Crystals that contain potassium compared by mean nearest-neighbour distance, formation energy and band gap

The table lists mean nearest-neighbour distance, formation energy and band gap for 11 crystals that contain potassium. All values were calculated with PW91 in GPAW.

| crystal | mean nearest-neighbour distance (Å) | formation energy (eV/atom) | band gap (eV) |
|---|---|---|---|
| K5AgS3 (P-62m) | 2.8966 | -0.8534 | 1.184 |
| KScHf2O6 (Pmm2) | 2.0817 | -3.1035 | 3.619 |
| K4SnS4 (P-43m) | 2.7890 | -0.9871 | 1.806 |
| K5AgSe3 (P-62m) | 3.0000 | -0.8832 | 1.086 |
| KNaTa2O6 (R3) | 2.0586 | -2.6707 | 4.480 |
| KI (CsCl type) | 3.7510 | -1.5702 | 3.282 |
| KZn2Ga2 (P4/nmm) | 2.8067 | -0.0514 | 0.000 |
| KScHfSnO6 (Pm) | 2.0795 | -2.5617 | 2.622 |
| K4SnTe4 (P-43m) | 3.0955 | -0.7862 | 0.784 |
| KScSn2O6 (Pmm2) | 2.0873 | -2.0143 | 1.566 |
| K2TaNbO6 (Fm-3m) | 2.1738 | -2.6491 | 1.795 |

Mean nearest-neighbour distance and formation energy go together, as a rule. A larger mean nearest-neighbour distance mostly comes with a higher formation energy. KI breaks the tendency. With 3.7510 Å, its mean nearest-neighbour distance is larger than the 2.8067 Å of KZn2Ga2. Its formation energy of -1.5702 eV/atom is lower than the -0.0514 eV/atom of KZn2Ga2.